For 6 sheets that contain oxygen, the electron affinity, ionisation energy and minimum direct gap were calculated at the LDA level using CP2K. The results are collected in the following table. These calculations start from structures relaxed with rev-vdW-DF2.

| crystal | form | electron affinity (eV) | ionisation energy (eV) | minimum direct gap (eV) |
|---|---|---|---|---|
| V2PbO6 | single layer | 5.61 | 7.80 | 2.202 |
| MoO3 | single layer | 7.17 | 8.72 | 2.458 |
| AgPb4ClO4 | single layer | 2.97 | 5.52 | 2.658 |
| TiGeO3 | single layer | 4.02 | 5.80 | 2.047 |
| PbSeO3 | 2 layers | 3.11 | 6.14 | 3.080 |
| Tl4O3 | 2 layers | 3.95 | 4.81 | 1.036 |

In general, the larger the electron affinity, the higher the ionisation energy, although the trend is not strict. Compare TiGeO3 and PbSeO3: the electron affinity is 4.02 eV for TiGeO3 and 3.11 eV for PbSeO3, so TiGeO3 has the larger electron affinity. Its ionisation energy, however, is lower: 5.80 eV against 6.14 eV. Reading down the electron affinity column, the largest value is that of MoO3, 7.17 eV, and the smallest value is that of AgPb4ClO4, 2.97 eV.